## Table of minimum direct gap and effective electron mass for crystals of four elements

This table covers minimum direct gap and effective electron mass for 13 crystals of four elements. The numbers come from calculations. They were run in GPAW with PW91. The geometries were not relaxed in this step. They had been relaxed with r2SCAN before. The atomic mass values are not results of the calculations. They follow from the composition in the formula.

\begin{tabular}{lrrrr}
\hline
crystal & structure & minimum direct gap (eV) & mean atomic mass (u) & electron mass (mₑ) \\
\hline
Hg2PbTe2Se & Imm2 & 0.48 & 157.1 & 0.2 \\
Cd2PbTe2Se & Imm2 & 1.11 & 127.7 & 0.3 \\
MgZnSi2As4 & I-4 & 1.13 & 55.7 & 0.1 \\
Y2ScInN4 & Cm & 1.35 & 49.2 & 0.4 \\
MgZnCd4S6 & P3m1 & 1.37 & 61.0 & 0.2 \\
CaMg2CdSe4 & Cm & 1.97 & 64.6 & 0.2 \\
Mg4TeSeS2 & Cm & 2.02 & 46.0 & 0.2 \\
TiSn2Pb3O9 & Pm & 2.04 & 70.1 & 0.4 \\
CaMg2CdS4 & Cm & 2.57 & 41.2 & 0.3 \\
Cs2SrV4O12 & P4/mmm & 2.60 & 39.4 & 2.3 \\
Na2YAgBr6 & Fm-3m & 3.04 & 72.2 & 0.4 \\
BaCaHf2O6 & I4mm & 3.69 & 63.0 & 0.6 \\
BaHf2PbO6 & I4mm & 3.73 & 79.8 & 0.4 \\
\hline
\end{tabular}

The top value of the minimum direct gap belongs to BaHf2PbO6: 3.73 eV. The bottom value belongs to Hg2PbTe2Se: 0.48 eV. A larger minimum direct gap mostly goes with a larger effective electron mass. The link is not strict. MgZnCd4S6 and Cd2PbTe2Se break this trend. MgZnCd4S6 has the larger minimum direct gap of the two, 1.37 eV against 1.11 eV. Yet its effective electron mass is smaller: 0.2 mₑ against 0.3 mₑ. Mg4TeSeS2 and Y2ScInN4 likewise go against the tendency. The minimum direct gap of Mg4TeSeS2 is 2.02 eV, and that of Y2ScInN4 is 1.35 eV. The larger minimum direct gap belongs to Mg4TeSeS2. Even so, Mg4TeSeS2 has the smaller effective electron mass. Its value is 0.2 mₑ, compared with 0.4 mₑ for Y2ScInN4. The mean minimum direct gap is 3.02 eV for the 4 crystals that contain oxygen. It is 1.67 eV for the remaining ones.

A calculated result says nothing about synthesis. Some of these crystals have only been predicted.